**Results for point defects in crystals that contain cadmium: maximum atomic spin moment and maximum gap near the Fermi level**

This table holds calculated maximum atomic spin moment and maximum gap near the Fermi level for 7 point defects in crystals that contain cadmium. The calculations were done in VASP 6.6.1 at the r2SCAN+rVV10 level. Structural relaxation was done beforehand, with PBEsol.

| crystal | crystal structure | defect | max. spin moment of an atom (μB) | max. gap near the Fermi level (eV) |
|---|---|---|---|---|
| YCd2BiBr2O4 | Pm | 25% S | 0.39 | 2.6 |
| CdF2 | I4/mmm | 6.25% O, −1.2% biaxial strain in the (001) plane | 0.65 | 2.4 |
| ZnCdSiO4 | I2_12_12_1 | Zn-on-Si antisite, cell of 28 atoms | 0.37 | 2.0 |
| Zn3CdSeS3 | R3m | Bi-doped, cell of 32 atoms | 0.40 | 1.5 |
| AlInCdO4 | R3m | In vacancy, cell of 27 atoms | 0.40 | 1.4 |
| Mg6ZnCdO8 | P4/mmm | As-doped, cell of 32 atoms | 0.28 | 1.3 |
| CdAs2O6 | P-31m | As vacancy, cell of 26 atoms | 0.61 | 0.9 |

In this table, the maximum atomic spin moment and the maximum gap near the Fermi level show no clear relation. The 3 crystals that contain zinc have a mean maximum atomic spin moment of 0.35 μB. For the others, the mean is 0.51 μB. The maximum atomic spin moment ranges from 0.28 μB for As-doped Mg6ZnCdO8 to 0.65 μB for CdF2 with 6.25% O.